This table holds the minimum direct gaps for 9 crystals that contain tellurium. None of it is measured: the numbers were computed with rSCAN, using GPAW 26.7.0. The atomic positions and cell shapes used here were obtained earlier with PBEsol. No calculation is needed for the mean atomic mass: it follows from the chemical formula.

```
crystal    structure  minimum direct gap (eV)  mean atomic mass (u)
GeTe             R3m                     0.52                 100.1
Ba2HgTeO6      Fm-3m                     0.42                  69.9
Mg4TeSe3       P-43m                     2.67                  57.7
Zn2CdTe3        P3m1                     1.40                 104.3
CdTe        wurtzite                     1.26                 120.0
Ge4TeSeS2         Cm                     0.45                  70.2
Cd4TeSe3       P-43m                     0.94                 101.8
MgTe        wurtzite                     3.14                  76.0
Cd4Te3Se       P-4m2                     1.06                 113.9
```

The minimum direct gap ranges from 0.42 eV for Ba2HgTeO6 up to 3.14 eV for MgTe. Plotting the mean atomic mass against the minimum direct gap for this set gives no clear pattern.